Using CP2K at the PBE level, we have calculated the maximum shift of a host atom, outward shift of the neighbours and density of states near the Fermi level of 9 point defects in crystals that contain tin. The results are collected in the table below.

| crystal | crystal structure | defect | max. shift of a host atom (Å) | mean outward shift of neighbours (Å) | DOS within 0.4 eV of the Fermi level (states/eV per atom) |
|---|---|---|---|---|---|
| Si3Ge5Sn2 | R3m | Si vacancy (site 1 of 3), cell of 29 atoms | 2.0 | -0.531 | 0.22 |
| Ge2Sn | P3m1 | Ge vacancy (next to 1 Ge and 3 Sn), cell of 23 atoms | 0.3 | -0.267 | 0.26 |
| Si4GeSn3 | R3m | Si vacancy (site 3 of 4), cell of 31 atoms | 0.4 | -0.156 | 0.16 |
| Sn4As3P | Pm-3m | As-on-Sn antisite (next to 6 As), cell of 32 atoms | 0.2 | -0.080 | 0.37 |
| CdSnTe2 | Cmmm | Sn-on-Te antisite (site 4 of 4), cell of 24 atoms | 0.3 | -0.065 | 0.31 |
| Li4Mg2SnPb | R-3m | Li-on-Sn antisite, cell of 32 atoms | 0.0 | 0.047 | 0.28 |
| Sn4As3 | R-3m | Sn vacancy (3-fold site), cell of 27 atoms | 0.4 | 0.090 | 0.39 |
| Ge7Sn | Amm2 | Sn-on-Ge antisite (site 5 of 5), cell of 32 atoms | 0.1 | 0.122 | 0.07 |
| Si5Ge2SnC4 | Cm | Si-on-C antisite (site 2 of 4), cell of 24 atoms | 1.0 | 0.281 | 0.18 |

For the crystals listed, knowledge of the density of states near the Fermi level gives little indication of the maximum shift of a host atom. Averaged over the 5 crystals that contain germanium, the density of states near the Fermi level is 0.18 states/eV per atom. For the other crystals the mean is 0.34 states/eV per atom. Values of the density of states near the Fermi level range from 0.07 states/eV per atom for the Sn-on-Ge antisite in Ge7Sn to 0.39 states/eV per atom for the Sn vacancy in Sn4As3.